This entry collects 19 crystals that contain tellurium. For each one I list the band gap, effective electron mass and minimum optical phonon frequency, calculated in GPAW 26.7.0 at the PBE level.

| crystal | band gap (eV) | electron mass (mₑ) | min. optical phonon at Γ (cm⁻¹) |
|---|---|---|---|
| Ge2PbTe3 (P-3m1) | 0.51 | 0.100 | -62.1 |
| ZnBeHgTe3 (P3m1) | 0.48 | 0.064 | 25.3 |
| Zn3Te2Se (P6_3mc) | 0.56 | 0.086 | 26.4 |
| ZnCd2Te2Se (P3m1) | 0.40 | 0.055 | 28.0 |
| CsKTe3 (Cmc2_1) | 0.44 | 0.631 | 28.4 |
| Cd6Te5Se (P31m) | 0.52 | 0.054 | 30.5 |
| MgTe (P6_3mc) | 2.36 | 0.173 | 30.8 |
| AlAgTe2 (I-42d) | 1.04 | 0.104 | 32.5 |
| NaInTe2 (I4/mcm) | 0.63 | 0.231 | 33.2 |
| Be2HgTe2Se (I-4m2) | 0.73 | 0.106 | 33.8 |
| Zn2Pb2TeSe3 (Fmm2) | 0.51 | 0.282 | 34.7 |
| Na2Bi2TeS3 (Cm) | 1.10 | 0.215 | 37.0 |
| Ba3Te2Se (P-6m2) | 1.83 | 0.541 | 38.7 |
| RbInTe2 (I4/mcm) | 1.14 | 0.325 | 44.0 |
| MgCdTe2 (P-4m2) | 1.41 | 0.123 | 44.7 |
| LiInTe2 (P-4m2) | 0.84 | 0.131 | 45.1 |
| Na2Li2TeSe (R3m) | 2.12 | 0.256 | 55.9 |
| Li2CuTeS3I (Cm) | 1.18 | 0.396 | 59.5 |
| Mg2TeS (P-4m2) | 1.69 | 0.246 | 89.2 |

The minimum optical phonon frequency runs from -62.1 cm⁻¹ for Ge2PbTe3 up to 89.2 cm⁻¹ for Mg2TeS. As a rough rule, a larger band gap comes with a higher minimum optical phonon frequency in these crystals. I note MgTe as an exception. Against LiInTe2, it has the larger band gap (2.36 eV against 0.84 eV), while its minimum optical phonon frequency is lower (30.8 cm⁻¹ against 45.1 cm⁻¹). The band gap hardly separates Ge2PbTe3 from Cd6Te5Se (0.51 eV against 0.52 eV), while the minimum optical phonon frequency does: -62.1 cm⁻¹ against 30.5 cm⁻¹. The 3 crystals that contain sulfur have a mean minimum optical phonon frequency of 61.9 cm⁻¹, the others one of 29.4 cm⁻¹. In the phonon table below, a negative frequency stands for an imaginary one. I read any such entry as a sign that the structure is not stable in this form.